Calculated density of states near the Fermi level, elastic constant C33 and mean nearest-neighbour distance of crystals of three elements

Table below has 8 crystals of three elements. Columns: density of states near the Fermi level, elastic constant C33 and mean nearest-neighbour distance. All values calculated with r2SCAN in the unnamed plane-wave code.

| crystal | structure | DOS within 0.2 eV of the Fermi level (states/eV per atom) | C33 (GPa) | mean nearest-neighbour distance (Å) |
|---|---|---|---|---|
| TiMoN | P3m1 | 0.4 | 443 | 2.0803 |
| GaRh5P | P4/mmm | 0.7 | 328 | 2.4634 |
| Al2RhIr | P3m1 | 0.6 | 393 | 2.4895 |
| Cu2AgIr | I-4m2 | 0.6 | 229 | 2.6290 |
| AgRhRu2 | P3m1 | 1.0 | 352 | 2.6382 |
| Ag2RhIr | P3m1 | 0.9 | 265 | 2.6956 |
| InAuPd2 | P-3m1 | 0.4 | 251 | 2.7473 |
| GeSnPb4 | P3m1 | 0.2 | 58 | 2.8481 |

Most crystals here follow one pattern. The higher the elastic constant C33, the smaller the mean nearest-neighbour distance. A few break it. Compare Ag2RhIr and Cu2AgIr. Ag2RhIr has the higher elastic constant C33, 265 GPa against 229 GPa. But its mean nearest-neighbour distance is larger, 2.6956 Å against 2.6290 Å. For elastic constant C33, TiMoN is at the top with 443 GPa and GeSnPb4 at the bottom with 58 GPa.